### Crystals that contain germanium compared by minimum direct gaps

These 8 crystals that contain germanium are listed with their minimum direct gaps, which we calculated with evGW0@r2SCAN in VASP. The crystal structures were relaxed beforehand with r2SCAN+rVV10, a different method from the one used here. No calculation is needed for the mean atomic mass, since the formula fixes it.

| crystal | structure | minimum direct gap (eV) | mean atomic mass (u) |
|---|---|---|---|
| Ge2Bi2Se5 | P-3m1 | 0.6 | 106 |
| ScGe2SbTe5 | P3m1 | 0.6 | 106 |
| Ge4Te3Se | Pmc2_1 | 0.5 | 94 |
| Ge4Te3Se | Pm | 0.4 | 94 |
| Ge3Te2Se | P3m1 | 0.8 | 92 |
| Ge2TeSe | Pmn2_1 | 1.0 | 88 |
| SiGe4C3 | Pmm2 | 1.2 | 44 |
| GeC | P6_3/mmc | 1.0 | 42 |

Crystals with a larger minimum direct gap tend to have a lower mean atomic mass, though not in every case. The trend fails for Ge2Bi2Se5 and Ge4Te3Se (Pm). Ge2Bi2Se5 leads in minimum direct gap, 0.6 eV to 0.4 eV, and yet its mean atomic mass of 106 u is higher than the 94 u of Ge4Te3Se (Pm).